The lattice parameters c of 9 crystals of space group P2_12_12_1 that contain oxygen appear in the table that follows. They come from calculations with r2SCAN, carried out in the unnamed plane-wave code. The mean atomic mass listed here is fixed by the formula and is not part of the computed data.

```
crystal   c (Å)  mean atomic mass (u)
Rb2PbO2  11.306                 82.03
TiVO4     9.111                 27.13
SeO2      8.084                 36.99
TeO2      8.784                 53.20
Rb2SnO2  11.271                 64.33
HfTiO4    9.493                 48.39
Li2PbO2   8.516                 50.62
TiSnO4    9.460                 38.43
Na2PbO2   9.783                 57.04
```

The mean atomic mass and the lattice parameter c broadly rise together: the crystals with a higher mean atomic mass are, for the most part, those with a larger lattice parameter c. Compare TeO2 with HfTiO4: TeO2 has the higher mean atomic mass, 53.20 u as against 48.39 u, and yet its lattice parameter c (8.784 Å) is smaller than that of HfTiO4 (9.493 Å). Of all the crystals listed, Rb2PbO2 has the largest lattice parameter c (11.306 Å) and SeO2 the smallest (8.084 Å).